### Crystals that contain nitrogen and their band gaps

For 11 crystals that contain nitrogen, we calculated the band gaps with PBE0, running VASP. Here is what came out. Before these calculations, we relaxed all structures with PBE. Unlike the other columns, the mean atomic mass comes straight from the formula rather than from the calculations.

```
crystal    structure  mean atomic mass (u)  band gap (eV)
Na4NCl         P-6m2                  23.6          0.529
ScN        rock salt                  29.5          1.607
YAl2InN4        Pmm2                  39.2          2.223
Sc2AlN3         Immm                  26.5          2.305
HfGe2N4       P2_1/m                  54.3          3.591
Ge3N4          I-43d                  39.1          3.683
Si4GePbN8        I-4                  36.0          3.765
Al2InBN4          Pm                  29.5          3.904
YAl5N6           R32                  25.7          4.016
SiGe5N8          I-4                  35.9          4.093
Mg3Al2N4        C2/c                  20.3          4.610
```

We see no clear relation between the band gap and the mean atomic mass in this table.